### Results for crystals of three elements: band gaps

The table lists 6 crystals of three elements with their band gaps. We calculated these values with SCAN, using VASP 6.6.1. Before computing these properties, we relaxed each structure with PBEsol. The mean atomic mass is not a computed result. It follows directly from the chemical formula.

<table>
<tr><th>crystal</th><th>structure</th><th>band gap (eV)</th><th>mean atomic mass (u)</th></tr>
<tr><td>ZrPtSi</td><td>half-Heusler</td><td>1.7</td><td>104.8</td></tr>
<tr><td>Al5In2As7</td><td>I-4m2</td><td>1.5</td><td>63.5</td></tr>
<tr><td>GaCuS2</td><td>I-42d</td><td>1.2</td><td>49.3</td></tr>
<tr><td>AgBC</td><td>P6_3/mmc</td><td>0.0</td><td>43.6</td></tr>
<tr><td>FeNiB2</td><td>Pmc2_1</td><td>0.0</td><td>34.0</td></tr>
<tr><td>TiNbO4</td><td>Cmmm</td><td>0.0</td><td>34.1</td></tr>
</table>

In most cases, the crystals with a higher mean atomic mass also have a larger band gap.